For 18 crystals that contain boron, the Debye temperature, minimum optical phonon frequency and shear modulus were calculated with PET-MAD-S 1.6 using UPET 0.3.1, and the results are given in the following table.

```
crystal              elastic Debye temperature (K)  min. optical phonon at Γ (cm⁻¹)  shear modulus (GPa)
LiBC5 (Amm2)                                  1070                           235.72                 94.4
InB2Sb3 (Imm2)                                 320                            64.57                 46.2
Ga2B3N5 (Cm)                                  1045                           162.20                203.9
Ga2BN3 (R3)                                    774                           162.02                138.2
ZrHfB2 (P4/mmm)                                456                           146.50                 94.6
ScZn3B (Pm-3m)                                 156                          -172.04                  7.2
AlB3AsP3 (P3m1)                                718                            97.15                 93.5
BP (wurtzite)                                 1052                           228.77                158.3
Al2Ga2B3As7 (I-4m2)                            449                            60.41                 62.4
B2TeS2 (I4_1md)                                502                           104.14                 64.9
AlB3SbP3 (Amm2)                                606                            77.50                 77.6
CdSiB4 (Pmmm)                                  471                          -193.14                 46.4
B5Sb3As8 (Pm)                                  226                            45.61                 18.0
InBP2 (P3m1)                                   423                            96.83                 48.3
InBBiAs (R3m)                                  260                            55.19                 36.3
AlGaBP3 (Imm2)                                 589                           121.78                 68.6
In2BAsP2 (Cm)                                  353                            66.06                 42.9
ZrTaB2 (R-3m)                                  502                           167.60                119.2
```

The Debye temperature and the shear modulus generally rose together: a higher Debye temperature mostly went with a higher shear modulus. Compared with ZrHfB2, AlGaBP3 had a higher Debye temperature, 589 K against 456 K, and yet a lower shear modulus, 68.6 GPa against 94.6 GPa, contrary to the tendency. Splitting the table gave a mean Debye temperature of 339 K for the 4 crystals that contain indium and of 615 K for the others. Imaginary phonon frequencies were written as negative values in the table. A structure with one or more of them was taken as not stable in this form. Calculations of this type could not tell whether each of the crystals was possible to make, and a number of them existed only on paper.